A survey of shear modulus and volume per atom in crystals that contain magnesium

The table below lists the shear modulus and volume per atom of 9 crystals that contain magnesium, all calculated with PET-MAD-S 1.6 in UPET 0.3.1.

| crystal | shear modulus (GPa) | volume per atom (Å³) |
|---|---|---|
| Mg3SeS2 (I-4m2) | 19.6 | 23.88 |
| MgZnCdHgS4 (P3) | 18.7 | 23.37 |
| MgZnO2 (Cm) | 45.1 | 11.79 |
| Mg3ZnCd2Hg2Se8 (Cm) | 16.9 | 27.25 |
| MgCd2HgSe4 (Amm2) | 15.4 | 28.42 |
| Mg3Cd3TeSe2S3 (P31m) | 17.4 | 26.78 |
| MgZn3Se4 (P-43m) | 26.0 | 23.57 |
| MgAgF3 (cubic perovskite) | 43.5 | 11.91 |
| MgSnO3 (R-3) | 86.9 | 11.30 |

- The volume per atom is largest for MgCd2HgSe4 (28.42 Å³) and smallest for MgSnO3 (11.30 Å³).
- Crystals with a higher shear modulus mostly show a smaller volume per atom, even if a few do not follow this pattern.
- A counterexample is provided by Mg3SeS2 and MgZnCdHgS4. With a shear modulus of 19.6 GPa, Mg3SeS2 lies above MgZnCdHgS4 at 18.7 GPa, but its volume per atom, at 23.88 Å³, is larger than the 23.37 Å³ found for MgZnCdHgS4.
- If we separate out the 5 crystals that contain selenium, their mean volume per atom comes to 25.98 Å³, while the rest average 14.59 Å³.